For 11 crystals that contain tellurium I calculated the elastic constant C13, transverse speed of sound and elastic constant C12 with Stillinger-Weber, using LAMMPS 22 Jul 2025, and collected the results below.

```
crystal      structure  C13 (GPa)  transverse speed of sound (km/s)  C12 (GPa)
Zn7HgTe2S6        P3m1         67                             2.620      90.17
Zn5Te2Se3          R3m         48                             2.452      64.08
Zn4TeSe3          P3m1         46                             2.442      64.27
Cd2TeS           I-42d         34                             2.213      36.87
Zn4Te3Se         I-42m         51                             2.150      51.20
ZnTe               R3m         36                             1.888      38.44
Cd4HgTe5           R3m         28                             1.724      30.23
Cd4HgTe5           I-4         33                             1.724      30.14
Zn4Hg4Te5S3       P3m1         48                             1.665      50.63
ZnHg5Te6          P31m         32                             1.407      34.74
Hg4Te3Se          P3m1         32                             1.369      35.38
```

Of all the crystals here, Hg4Te3Se has the lowest transverse speed of sound, 1.369 km/s, and Zn7HgTe2S6 the highest, 2.620 km/s. On the whole, transverse speed of sound goes up with elastic constant C12: where the elastic constant C12 is higher, the transverse speed of sound tends to be higher too. Hg4Te3Se and Cd4HgTe5 (I-4) go against this. Hg4Te3Se has the higher elastic constant C12 of the two (35.38 GPa against 30.14 GPa), yet its transverse speed of sound is lower: 1.369 km/s against 1.724 km/s. Zn4Hg4Te5S3 and Cd2TeS are another exception: Zn4Hg4Te5S3 has the higher elastic constant C12 (50.63 GPa against 36.87 GPa), yet its transverse speed of sound is lower (1.665 km/s against 2.213 km/s). Splitting the table: 6 crystals contain mercury, and their mean transverse speed of sound is 1.752 km/s, against 2.229 km/s for the remaining ones.